Computed elastic constant C33, band gap and elastic constant C13 of crystals of space group P-3m1

We report elastic constant C33, band gap and elastic constant C13 of 8 crystals of space group P-3m1, all computed with PBEsol using the unnamed plane-wave code.

```
crystal	C33 (GPa)	band gap (eV)	C13 (GPa)
La2Se3	45.7	1.68	47.07
Y2S3	85.1	1.61	59.59
In2O3	128.1	0.69	116.35
Ni5CuSn6	182.1	0.00	94.89
CuAuGe2	213.2	0.00	74.75
Cs2PdC2	226.8	1.62	10.17
Zr2TiN3	454.6	0.00	188.38
Zr2VC3	482.5	0.00	150.28
```

A larger band gap tends to go with a lower elastic constant C13. One departure: In2O3 exceeds CuAuGe2 in band gap (0.69 eV against 0.00 eV), while its elastic constant C13 of 116.35 GPa is higher than the 74.75 GPa of CuAuGe2.